In the table below are the volume per atom and formation energy of 10 crystals of space group Pmm2. These values were not taken from elsewhere but calculated by us with PET-MAD-S 1.6+D3(BJ) in UPET. The column for mean atomic mass is derived from the formulas alone and required no calculation.

| crystal | volume per atom (Å³) | mean atomic mass (u) | formation energy (eV/atom) |
|---|---|---|---|
| AlB7N8 | 10.1 | 13.4 | -1.2392 |
| YAl2GaN4 | 10.3 | 33.6 | -1.1513 |
| YSc3Al2N6 | 10.8 | 30.1 | -1.8546 |
| Ti2BrN2Cl | 17.4 | 39.9 | -1.8048 |
| Al4As3P | 22.0 | 45.5 | -0.6237 |
| Ga6Sb2As3P | 23.9 | 76.5 | -0.3496 |
| Cs2Cd2Br3Cl3 | 30.9 | 83.7 | -1.7455 |
| Cs2Sn2Br3Cl3 | 36.4 | 84.9 | -1.6175 |
| SrPbAsBr | 42.8 | 112.4 | -1.0066 |
| SrPbAsI | 46.1 | 124.2 | -0.8609 |

The largest volume per atom in the table belongs to SrPbAsI (46.1 Å³), and the smallest to AlB7N8 (10.1 Å³). As the mean atomic mass becomes higher, the volume per atom generally becomes larger as well, though a few crystals may depart from this pattern. Against this trend, YAl2GaN4 combines a higher mean atomic mass than YSc3Al2N6 (33.6 u versus 30.1 u) with a volume per atom that is smaller (10.3 Å³ versus 10.8 Å³).